# Sheets that contain hafnium and their band gap and electron affinity

The following table gathers calculated band gap and electron affinity for 8 sheets that contain hafnium. The calculations were performed in VASP 6.6.1 at the optB86b-vdW level. The crystal structures had previously been relaxed with PBE+D3(BJ).

```
crystal                             form  band gap (eV)  electron affinity (eV)
HfS3                        single layer          1.045                     5.0
Zr2HfS6                     single layer          1.103                     5.4
HfS2                            5 layers          0.985                     5.4
ZrHf2S6                         2 layers          1.061                     5.4
ZrHfS4                          2 layers          1.023                     5.5
ZrHfSe2S2                       2 layers          0.374                     5.5
HfSe2      turned 180°, Se over a hollow          0.508                     5.7
Hf2TiS6                         2 layers          0.486                     5.8
```

The band gap ranges from 0.374 eV for ZrHfSe2S2 to 1.103 eV for Zr2HfS6. The electron affinity and the band gap broadly move in opposite directions: where the one is larger, the other is usually smaller. The tendency does not hold for Zr2HfS6 and HfS3. Although the electron affinity of Zr2HfS6 is larger (5.4 eV as against 5.0 eV), its band gap of 1.103 eV is larger than the 1.045 eV of HfS3.